Calculated degree of spin polarisation near the Fermi level, Fermi velocity, net spin moment per atom and density of states near the Fermi level for crystals that contain cobalt

For 13 crystals that contain cobalt I calculated the degree of spin polarisation near the Fermi level, Fermi velocity, net spin moment per atom and density of states near the Fermi level with optB88-vdW in VASP. The results are in the table that follows. The geometries come from an earlier relaxation with PBEsol.

```
crystal,degree of spin polarisation (%),mean Fermi velocity (×10⁵ m/s),net moment per atom (μB),DOS within 0.2 eV of the Fermi level (states/eV per atom)
MnBe2Co (Heusler),23,4.610,0.728,0.40
CoAg (P3m1),51,4.514,0.811,0.62
CoCu3 (P-6m2),46,4.458,0.364,0.61
CoPt (WC type),64,3.657,1.074,1.01
Co3Au (Cu3Au type),74,3.489,1.229,1.04
CoAg (WC type),72,3.175,0.829,1.05
CoCu (WC type),66,3.046,0.751,1.03
CoCuAg2 (P2/m),66,2.948,0.348,0.90
CoNi2Pt (P2/m),68,2.618,0.815,1.34
CoNi2Pd (P2/m),78,2.484,0.836,1.38
MnCoNi2 (P2/m),3,2.406,1.186,1.36
CoNi2Cu (P2/m),71,2.370,0.646,1.30
VCo2 (Immm),34,2.360,0.351,1.45
```

Crystals with a higher density of states near the Fermi level tend to have a lower Fermi velocity, though not in every case. Not every crystal fits. Compared with CoCuAg2, Co3Au has a higher density of states near the Fermi level (1.04 states/eV per atom versus 0.90 states/eV per atom) but a higher Fermi velocity (3.489 ×10⁵ m/s versus 2.948 ×10⁵ m/s). No crystal in the table exceeds MnBe2Co in Fermi velocity (4.610 ×10⁵ m/s), and none falls below VCo2 (2.360 ×10⁵ m/s). I split the table into the 4 crystals that contain nickel and the remainder. The mean Fermi velocity is 2.470 ×10⁵ m/s in the first group and 3.584 ×10⁵ m/s in the second.